The table lists 6 crystals that contain tellurium. For each one it gives the longitudinal speed of sound, shear modulus and formation energy. All values were calculated with r2SCAN in VASP 6.6.1.

| crystal | structure | longitudinal speed of sound (km/s) | shear modulus (GPa) | formation energy (eV/atom) |
|---|---|---|---|---|
| Ag2Te | I4/mmm | 2.747 | 2 | −0.051 |
| Hg3PbTe4 | Pm-3m | 2.759 | 16 | −0.127 |
| In4GeBi2Te | I-42m | 3.180 | 18 | −0.153 |
| ScInTe2 | R-3m | 3.402 | 23 | −1.004 |
| AlCuTe2 | I-42d | 4.194 | 27 | −0.431 |
| WTeO6 | P4/mmm | 8.242 | 143 | −1.572 |

Crystals with a higher formation energy tend to have a lower shear modulus. The trend is not strict. For AlCuTe2 the formation energy is −0.431 eV/atom, for ScInTe2 it is −1.004 eV/atom. So AlCuTe2 has the higher formation energy. But the shear modulus of AlCuTe2 (27 GPa) is higher than that of ScInTe2 (23 GPa). The formation energy is highest for Ag2Te (−0.051 eV/atom) and lowest for WTeO6 (−1.572 eV/atom).